### Maximum gap near the Fermi level, outward shift of the neighbours, maximum shift of a host atom and defect formation energy for a set of point defects in crystals that contain carbon

Below are the maximum gap near the Fermi level, outward shift of the neighbours, maximum shift of a host atom and defect formation energy of 8 point defects in crystals that contain carbon. All values were calculated with PBEsol, using GPAW.

| crystal | crystal structure | defect | max. gap near the Fermi level (eV) | mean outward shift of neighbours (Å) | max. shift of a host atom (Å) | defect formation energy (eV) |
|---|---|---|---|---|---|---|
| VAlC2 | R3m | V vacancy, cell of 27 atoms | 0.38 | 0.353 | 0.72 | 8.130 |
| TiSiC2 | P3m1 | Si-on-C antisite (next to 3 Si and 1 Ti), cell of 36 atoms | 0.42 | 0.317 | 0.63 | 1.742 |
| Si2SnC3 | P3m1 | C-on-Si antisite (site 2 of 2), cell of 54 atoms | 0.61 | -0.219 | 0.22 | 4.601 |
| Si4SnC5 | R3m | Si vacancy (site 4 of 4), cell of 39 atoms | 0.66 | 0.274 | 0.33 | 6.998 |
| AlInTeC | R3m | C vacancy, cell of 27 atoms | 0.75 | -0.738 | 0.74 | -0.189 |
| ZrSiC2 | R3m | Zr-on-Si antisite, cell of 28 atoms | 0.82 | 0.220 | 0.22 | -0.355 |
| SiC | R3m | C vacancy (site 3 of 5), cell of 39 atoms | 0.84 | 0.028 | 0.05 | 3.464 |
| GeSiC2 | R3m | C-on-Si antisite, cell of 28 atoms | 1.29 | -0.229 | 0.24 | 3.836 |

The maximum gap near the Fermi level tends to fall as the outward shift of the neighbours rises. Compare the Zr-on-Si antisite in ZrSiC2 with the C-on-Si antisite in Si2SnC3: the outward shift of the neighbours is 0.220 Å and -0.219 Å, so the Zr-on-Si antisite in ZrSiC2 has the larger outward shift of the neighbours. The maximum gap near the Fermi level of the Zr-on-Si antisite in ZrSiC2 (0.82 eV) is nevertheless larger than that of the C-on-Si antisite in Si2SnC3 (0.61 eV). The C vacancy in SiC and the C vacancy in AlInTeC deviate too: the larger outward shift of the neighbours belongs to the C vacancy in SiC (0.028 Å, against -0.738 Å for the C vacancy in AlInTeC), but so does the larger maximum gap near the Fermi level (0.84 eV, against 0.75 eV). The largest maximum gap near the Fermi level belongs to the C-on-Si antisite in GeSiC2 (1.29 eV), the smallest maximum gap near the Fermi level to the V vacancy in VAlC2 (0.38 eV).

The defects considered carry no charge, and the reference for exchanged atoms is the pure elements.